## Table of mean nearest-neighbour distance and density for crystals of two elements

For 12 crystals of two elements the mean nearest-neighbour distance and density were computed with AM05, using VASP, and the results are listed below.

```
crystal	structure	mean nearest-neighbour distance (Å)	density (g/cm³)
GaCo	CsCl type	2.457	9.356
NbAl5	P6_322	2.789	3.952
YSe	rock salt	2.847	6.042
PtRu	CsCl type	2.652	17.121
SiGe7	P-43m	2.439	4.893
Li3Sb	P6_3/mmc	2.697	3.019
GeC	wurtzite	1.985	5.812
SiC	R3m	1.884	3.224
SnO2	Pbcn	2.046	6.957
ZrO2	Pca2_1	2.067	6.065
ThAg2	P6/mmm	2.930	11.271
Nb3Sb	Pm-3n	2.691	9.314
```

For these crystals, knowing the density does not help much in guessing the mean nearest-neighbour distance.